Calculations with PBE in Quantum ESPRESSO were carried out for 10 crystals that contain indium. The resulting minimum optical phonon frequency and maximum zone-centre phonon frequency without LO shift are summarized in the table. No calculation is required for the mean atomic mass, which is determined by the formula.

```
crystal             min. optical phonon at Γ (cm⁻¹)  max. phonon at Γ, no LO shift (cm⁻¹)  mean atomic mass (u)
La3InSi (Pm-3m)                               14.66                                   271                111.93
ScIn3 (Cu3Au type)                            85.66                                   180                 97.35
Sc2GaInSe6 (P-3m1)                            27.37                                   307                 74.83
ZrIn2S2N2 (P-6m2)                           -221.76                                   580                 59.00
In2O3 (Pbcn)                                  91.19                                   577                 55.53
GaInN2 (P-4m2)                               144.04                                   591                 53.14
Y2ScInN4 (I4/mmm)                             92.39                                   502                 49.20
Ga3InN4 (P-43m)                              145.88                                   631                 47.50
AlInO3 (R-3c)                               -136.22                                   678                 37.96
AlInO3 (C2/m)                                 78.30                                   760                 37.96
```

No clear relation between minimum optical phonon frequency and mean atomic mass is apparent in this table. When the table is divided into the 3 crystals that contain gallium and the others, mean minimum optical phonon frequencies of 105.76 cm⁻¹ and 0.60 cm⁻¹ are found, respectively. Where a negative frequency appears in the table, an imaginary mode is indicated, and the structure cannot be regarded as stable in this form.